Crystals of space group R3: net spin moment per atom and lattice parameter a

We calculated net spin moment per atom and lattice parameter a for 9 crystals of space group R3 with PBE, using the unnamed code, and put the results in the table below. Just to be clear, the mean atomic mass comes from the formula, not from the calculations.

```
crystal    mean atomic mass (u)  net moment per atom (μB)   a (Å)
TiCo2SnO6                 38.04                      0.60  5.2134
Zr2FeCuO6                 39.78                      0.50  5.4103
VMnCrAlO6                 28.09                      0.90  5.0140
TiMn2SnO6                 37.24                      0.00  5.2854
Mn4SiGe3                  58.22                      0.96  6.6848
Co3RuSi4                  48.78                      0.12  6.3840
Fe2RuSbO6                 43.05                      0.10  5.2826
CoSbO3                    45.74                      0.00  5.3856
TiVMn2O6                  30.47                      0.10  5.0854
```

There's no obvious trend connecting net spin moment per atom with mean atomic mass in these data.